## Lattice parameter b and minimum optical phonon frequency of crystals of space group Pmn2_1 that contain nitrogen

For 7 crystals of space group Pmn2_1 that contain nitrogen I calculated the lattice parameter b and minimum optical phonon frequency with PBEsol in the unnamed code. The results are in the table that follows.

```
crystal  b (Å)  min. optical phonon at Γ (cm⁻¹)
B2PN     5.063                              202
GaAlN2   5.448                              156
TiWN     5.192                              135
InAlN2   5.841                              101
Al2PN    6.195                               82
Ga2PN    6.158                               65
In2PN    6.753                               45
```

In general, a larger lattice parameter b goes with a lower minimum optical phonon frequency in this set, with some exceptions. I find that GaAlN2 and TiWN break the tendency. GaAlN2 has the larger lattice parameter b (5.448 Å to 5.192 Å), while its minimum optical phonon frequency, 156 cm⁻¹, is higher than that of TiWN, 135 cm⁻¹. The lattice parameter b ranges from 5.063 Å for B2PN to 6.753 Å for In2PN. I split the table into the 4 crystals that contain phosphorus and the remainder. The mean lattice parameter b is 6.042 Å in the first group and 5.494 Å in the second.